**Survey of surface energy and mean nearest-neighbour distance across films with (001) faces**

For each of 14 films with (001) faces, the surface energy and mean nearest-neighbour distance given in the table were obtained from CHGNet 0.3.0 calculations carried out with the chgnet package.

| crystal | crystal structure | film | surface energy (J/m²) | mean nearest-neighbour distance (Å) |
|---|---|---|---|---|
| SiO2(001) | rutile | 6.7 Å | 2.184 | 1.712 |
| TiO2(001) | Pnma | 9.0 Å | 0.694 | 1.861 |
| TaAlO4(001) | P2/c | 7.3 Å | 1.118 | 1.875 |
| NaMoF6(001) | Fm-3m | 8.3 Å | 0.091 | 1.958 |
| TiB(001) | Pnma | 4.6 Å | 2.236 | 1.986 |
| ZrHfO4(001) | P2_1/c | 8.0 Å | 1.056 | 2.026 |
| ZrO2(001) | P2_1/c | 10.6 Å | 0.991 | 2.026 |
| V4GaS8(001) | F-43m | 14.4 Å | 0.157 | 2.282 |
| Si(001) | I4_1/amd | 8.6 Å | 0.385 | 2.457 |
| TiSi(001) | Pnma | 10.0 Å | 1.466 | 2.458 |
| Ni(001) | fcc | 6.9 Å | 1.967 | 2.460 |
| FeNi(001) | Cccm | 3.7 Å | 1.817 | 2.466 |
| Cu(001) | fcc | 14.5 Å | 1.018 | 2.542 |
| PbS(001) | rock salt | 9.0 Å | 0.106 | 2.924 |

Of all entries, PbS(001) has the largest mean nearest-neighbour distance and SiO2(001) the smallest mean nearest-neighbour distance, at 2.924 Å and 1.712 Å respectively. Taken across the table, surface energy and mean nearest-neighbour distance vary without any evident pattern between them.